Listed are 12 crystals of two elements. For each, elastic constant C13 and elastic constant C44 were calculated with rVV10, using VASP 6.6.1.

```
crystal  structure  C13 (GPa)  C44 (GPa)
HfO2      I4_1/amd        138      27.95
PtSe2    CdI2 type         34      26.37
GeTe           R3m         20      22.79
WTe2      P6_3/mmc         14      16.25
WS2       P6_3/mmc         13      14.58
WSe2      P6_3/mmc         14      14.32
MoSe2     P6_3/mmc         15      13.81
SnSe2    CdI2 type         22       8.97
CdCl2         R-3m         16       7.87
CdI2          R-3m         12       6.40
BP        P6_3/mmc          0       6.09
CoCl2         R-3m         13       4.57
```

In most cases, the higher the elastic constant C44, the higher the elastic constant C13. The tendency does not hold for WTe2 compared with SnSe2. Although WTe2 has the higher elastic constant C44 (16.25 GPa, against 8.97 GPa for SnSe2), its elastic constant C13 of 14 GPa is lower than the 22 GPa of SnSe2. Of all entries, HfO2 has the highest elastic constant C13, at 138 GPa, and BP the lowest, at 0 GPa.